## A table of point defects in crystals that contain rubidium with their distance to the site's neighbours and change in volume per atom

We calculated the distance to the site's neighbours and change in volume per atom of 8 point defects in crystals that contain rubidium with PET-OMat-S in UPET, and the table collects the results.

| crystal | crystal structure | defect | mean distance to neighbours (Å) | change in volume (%) |
|---|---|---|---|---|
| Cs2Rb2PCl | R-3m | Se-doped, cell of 24 atoms | 3.655 | -0.53 |
| RbPb2PBr2 | P-6m2 | Ge-doped, cell of 24 atoms | 3.071 | 0.94 |
| RbLiS | P4/nmm | Sb-doped, cell of 24 atoms | 2.868 | 5.84 |
| RbCa2AsSe | I-4m2 | Cl-doped, cell of 25 atoms | 2.743 | -0.27 |
| Rb2Sn2O3 | R-3m | Ca-doped, cell of 28 atoms | 2.717 | -0.54 |
| Rb2TiCl6 | Fm-3m | Sb-doped, cell of 36 atoms | 2.548 | 2.09 |
| Rb2KFeF6 | Fm-3m | Ba-doped, cell of 40 atoms | 2.547 | 2.04 |
| CsRbCl2O6 | R3m | Te-doped, cell of 30 atoms | 1.864 | -1.14 |

Of all entries, Se-doped Cs2Rb2PCl has the largest distance to the site's neighbours (3.655 Å) and Te-doped CsRbCl2O6 has the smallest (1.864 Å). The distance to the site's neighbours does not follow the change in volume per atom in any clear way here. The change in volume per atom hardly separates Se-doped Cs2Rb2PCl from Ca-doped Rb2Sn2O3 (-0.53 % and -0.54 %), while the distance to the site's neighbours does: 3.655 Å for Se-doped Cs2Rb2PCl, 2.717 Å for Ca-doped Rb2Sn2O3.